This table covers minimum direct gap and effective hole mass for 9 crystals that contain sulfur. The numbers come from calculations. They were run in SIESTA 5.4.2 with WC. A separate method was used for the structures. They were relaxed with PBE first. One column is not computed: the mean atomic mass. It is taken from the formula.

```
crystal            minimum direct gap (eV)  mean atomic mass (u)  hole mass (mₑ)
CaBe2CS (P3m1)                        2.11                    20           0.482
Ba2LaNbS6 (C2/m)                      0.63                    70           1.363
Pb3SeS2 (Imm2)                        0.46                   127           0.145
Hf3TiS8 (P-4m2)                       0.30                    70           0.271
Zn2CdSeS2 (P3m1)                      0.57                    64           0.332
Mg6ZnS7 (R-3m)                        2.27                    31           0.881
Mg3TeSeS (P3m1)                       1.40                    52           0.460
CuAgS (Pnma)                          0.60                    68           0.528
MgCd4TeS4 (I-4m2)                     0.67                    73           0.569
```

The mean atomic mass tends to go against the minimum direct gap. Crystals whose minimum direct gap is larger mostly have a mean atomic mass that is lower. An exception is MgCd4TeS4 compared with Zn2CdSeS2. Its minimum direct gap is larger: 0.67 eV versus 0.57 eV. Its mean atomic mass is higher: 73 u versus 64 u.